**Table of formation energy and mean nearest-neighbour distance for crystals of space group Imma**

This section reports the formation energy and mean nearest-neighbour distance of 17 crystals of space group Imma. The values were calculated with SIESTA, using PBE. The column of mean atomic mass is given for reference and follows from the formula alone.

```
crystal   formation energy (eV/atom)  mean atomic mass (u)  mean nearest-neighbour distance (Å)
ZrHfMn                          0.00                   108                                2.715
TaVRe                          -0.27                   139                                2.693
TiVRe                          -0.29                    95                                2.687
Hf4SiC                         -0.36                   126                                2.349
WS3                            -0.38                    70                                2.355
Ge2SnN4                         0.15                    46                                2.005
Ti4SiC                         -0.31                    39                                2.199
PdPbO2                         -0.80                    86                                2.145
PdGeO2                         -0.77                    53                                2.065
InGaZnO4                       -1.63                    45                                2.056
SrHfO3                         -3.45                    63                                2.184
LaGaO3                         -2.71                    51                                2.089
ZnAlGaO4                       -2.22                    32                                1.960
ZrVRe                          -0.38                   109                                2.774
ZrVZn                          -0.12                    69                                2.669
Zr4SiC                         -0.44                    67                                2.366
ZrTiMn                         -0.13                    65                                2.663
```

The smallest mean nearest-neighbour distance was calculated for ZnAlGaO4, 1.960 Å, whereas ZrVRe reaches the largest mean nearest-neighbour distance in the set, 2.774 Å. A broad positive relation between mean nearest-neighbour distance and mean atomic mass is observed: a larger mean nearest-neighbour distance mostly goes with a higher mean atomic mass. A counterexample is Ti4SiC, whose mean nearest-neighbour distance (2.199 Å) is larger than that of PdGeO2 (2.065 Å) but whose mean atomic mass (39 u) is lower than the value for PdGeO2 (53 u). A further exception is found for ZrVZn and Hf4SiC: ZrVZn has the larger mean nearest-neighbour distance (2.669 Å against 2.349 Å), yet its mean atomic mass is lower than that of Hf4SiC (69 u against 126 u). No steady trend of the mean nearest-neighbour distance is observed on going down the group in Ti4SiC 2.199 Å, Zr4SiC 2.366 Å, Hf4SiC 2.349 Å. A comparison of TaVRe and ZrTiMn shows that a similar mean nearest-neighbour distance (2.693 Å, 2.663 Å) does not imply a similar mean atomic mass (139 u, 65 u).